# Calculated band gaps for crystals of three elements

This entry gives band gaps for 17 crystals of three elements. The values come from G0W0@PBE calculations in VASP 6.6.1. Relaxation of the structures was done earlier, with PBEsol. The mean atomic mass is given for reference. It follows directly from the formula.

| crystal | structure | band gap (eV) | mean atomic mass (u) |
|---|---|---|---|
| NaAsF6 | Fm-3m | 10.8 | 26.5 |
| LiAlC | half-Heusler | 1.5 | 15.3 |
| KAsF6 | R-3m | 9.9 | 28.5 |
| ScNiSb | half-Heusler | 0.7 | 75.1 |
| Ga2HgS4 | I-4 | 2.7 | 66.9 |
| NbO2F | P4/mmm | 2.1 | 36.0 |
| Al2BP3 | P3m1 | 1.7 | 26.3 |
| Tl3SbS3 | R3m | 1.8 | 118.7 |
| YAl2N3 | Cmc2_1 | 3.5 | 30.8 |
| AlGa2P3 | P3m1 | 2.1 | 43.2 |
| RbO3F | R3m | 5.4 | 30.5 |
| Ca3PN | Pm-3m | 1.7 | 33.0 |
| KNa3Cl4 | Pm-3m | 7.7 | 31.2 |
| BaSnO2 | P4mm | 1.5 | 72.0 |
| LaTaO4 | P-4m2 | 3.1 | 64.0 |
| MgZnTe2 | R3m | 2.4 | 86.2 |
| SrIF | P4/nmm | 6.6 | 77.8 |

Band gap ranges from 0.7 eV for ScNiSb to 10.8 eV for NaAsF6. There is no clear link between band gap and mean atomic mass here. Split the table by whether the crystals contain fluorine. The 5 that do have a mean band gap of 7.0 eV. The others average 2.5 eV.